**Computed maximum atomic spin moments of crystals that contain titanium**

This log entry collects the maximum atomic spin moments of 10 crystals that contain titanium, calculated at the PBE level in SIESTA. Relaxation of the structures was done separately, with PBEsol, ahead of these runs. Mean atomic mass comes from the chemical formula, not from the calculations.

| crystal | structure | mean atomic mass (u) | max. spin moment of an atom (μB) |
|---|---|---|---|
| ZrTi5CrN7 | I4mm | 34.3 | 2.4 |
| Ti2NbMoO8 | C2/m | 34.4 | 1.1 |
| Ti2AlBiO6 | R3 | 42.8 | 0.7 |
| HfTiNb2O8 | Pmmm | 45.0 | 0.3 |
| HfTiMo2O8 | Immm | 45.5 | 1.5 |
| La2TiNiO6 | Fm-3m | 48.0 | 1.5 |
| Ti4Ta2CrAlC4 | P-6m2 | 56.7 | 2.7 |
| Ti6NbCo16Mo | I-42m | 59.1 | 0.2 |
| TiAlNiAg | P4mm | 60.4 | 0.5 |
| Ti2Sn2Pb3C3 | P3m1 | 99.1 | 1.8 |

Looking down the maximum atomic spin moment column, the values run from 0.2 μB for Ti6NbCo16Mo to 2.7 μB for Ti4Ta2CrAlC4. Across these crystals, maximum atomic spin moment and mean atomic mass do not follow each other in any evident way.